The following table contains calculated values of the distance to the site's neighbours and density of states near the Fermi level for 8 point defects in crystals that contain tungsten. The calculations were performed in VASP 6.6.1 with PBEsol.

\begin{tabular}{lrrrr}
\hline
crystal & crystal structure & defect & mean distance to neighbours (Å) & DOS within 0.4 eV of the Fermi level (states/eV per atom) \\
\hline
Nb4WCN4 & P3m1 & S-doped, cell of 40 atoms & 2.33 & 0.3 \\
WSiC2 & R3m & Sb-doped, cell of 28 atoms & 2.13 & 0.4 \\
W5Si8Ge2 & I4mm & 20\% Nb & 2.69 & 0.2 \\
Ti2W5 & Fmmm & 12.5\% Zr & 2.77 & 0.8 \\
WMo2 & CdI2 type & 16.7\% Nb, +1.2\% biaxial strain in the (0001) plane & 2.75 & 0.5 \\
WC & WC type & F-doped, −1.5\% biaxial strain in the (0001) plane, cell of 36 atoms & 2.26 & 0.2 \\
NbW2CN2 & Amm2 & 10\% O & 2.24 & 0.3 \\
WTe2 & – & 25\% Nb, sheet & 2.82 & 0.3 \\
\hline
\end{tabular}

The values of distance to the site's neighbours do not follow those of density of states near the Fermi level in any recognizable pattern here.